# The density of states near the Fermi level and defect formation energy of cobalt vacancies in crystals that contain germanium

Calculations with PBEsol in VASP provided the density of states near the Fermi level and defect formation energy of 6 cobalt vacancies in crystals that contain germanium, which are listed in the table below.

| crystal | crystal structure | defect | DOS within 0.4 eV of the Fermi level (states/eV per atom) | defect formation energy (eV) |
|---|---|---|---|---|
| Zr4Co7Ge6 | Im-3m | Co vacancy (6-fold site), cell of 33 atoms | 0.6 | 2.21 |
| Al2Co3GeO8 | Imm2 | Co vacancy (4-fold site), cell of 27 atoms | 0.4 | 0.30 |
| CoNiGe4 | R-3m | Co vacancy, cell of 23 atoms | 0.4 | 1.52 |
| Hf4Co7Ge6 | Im-3m | Co vacancy (4-fold site), cell of 33 atoms | 0.5 | 1.88 |
| Ti3Co3SiGe2 | P-6 | Co vacancy, cell of 26 atoms | 0.7 | 1.90 |
| CoNi2RuGe4 | Pm | Co vacancy (site 1 of 2), cell of 31 atoms | 0.4 | 0.91 |

In general, a higher density of states near the Fermi level goes with a higher defect formation energy, although the trend is not strict. The comparison of the Co vacancy in Ti3Co3SiGe2 with the Co vacancy in Zr4Co7Ge6 departs from the trend: the density of states near the Fermi level is 0.7 states/eV per atom for the Co vacancy in Ti3Co3SiGe2 and 0.6 states/eV per atom for the Co vacancy in Zr4Co7Ge6, but the defect formation energy is 1.90 eV and 2.21 eV, so the Co vacancy in Ti3Co3SiGe2 has the lower value.

The defects are neutral, and their energies refer to atoms exchanged with the pure elements.